Listed here are density and bulk modulus for 9 crystals that contain nickel. The values were obtained from calculations with SevenNet-l3i5 in SevenNet.

```
crystal     structure  density (g/cm³)  bulk modulus (GPa)
NiIrGe       P6_3/mmc             13.7                 235
NiRu3Si3Ge         Pm              7.8                 191
CoNi2Pt12        I4/m             18.8                 262
Ni3AuSn2       P6/mmm              9.8                 120
FeNiPt           P3m1             13.6                 200
CoNiB            Fmmm              8.1                 245
Mg2FeNiF8        Immm              3.7                 101
CoNi2Ru            Cc             10.0                 233
Al4CoNi2Pt     I4/mmm              7.8                 160
```

At the top of the range in density stands CoNi2Pt12 with 18.8 g/cm³. At the bottom stands Mg2FeNiF8 with 3.7 g/cm³. In general, the bulk modulus is higher where the density is higher. An exception is seen for FeNiPt and CoNiB: FeNiPt has the higher density of the two (13.6 g/cm³ against 8.1 g/cm³), yet its bulk modulus is lower (200 GPa against 245 GPa). A further exception is given by Ni3AuSn2 and NiRu3Si3Ge: the density of Ni3AuSn2 is higher (9.8 g/cm³ against 7.8 g/cm³), yet its bulk modulus is lower (120 GPa against 191 GPa). Among the listed crystals, 3 contain platinum. Their mean density is 13.4 g/cm³, compared with 8.8 g/cm³ for the rest.